For 8 crystals of space group P4/nmm that contain silicon, we calculated the volume per atom, density and density of states near the Fermi level with PBEsol, using VASP. The results are collected in the table that follows.

| crystal | volume per atom (Å³) | density (g/cm³) | DOS within 0.2 eV of the Fermi level (states/eV per atom) |
|---|---|---|---|
| ZrPtSiP | 15.930 | 9.0 | 0.42 |
| YFeSi | 17.136 | 5.6 | 0.90 |
| ZrAgSiAs | 17.342 | 7.2 | 0.22 |
| ScTiSi | 17.613 | 3.8 | 0.87 |
| YMoSi | 18.858 | 6.3 | 0.76 |
| CaVSi | 19.727 | 3.3 | 0.69 |
| SrMnSi | 23.162 | 4.1 | 0.71 |
| NaSiSn | 26.067 | 3.6 | 0.30 |

Of all the crystals in the table, NaSiSn has the largest volume per atom, at 26.067 Å³, and ZrPtSiP has the smallest, at 15.930 Å³. As a rule of thumb, the volume per atom runs against the density here. A crystal whose density is higher mostly has a volume per atom that is smaller. Compare ZrAgSiAs and YFeSi: the density is higher for ZrAgSiAs (7.2 g/cm³, against 5.6 g/cm³), while the volume per atom is larger (17.342 Å³, against 17.136 Å³). Of the two, ZrAgSiAs is the denser even though its atoms take up more room. The explanation lies entirely in their mass: the atoms of ZrAgSiAs weigh 75.5 u on average, against 57.6 u for YFeSi.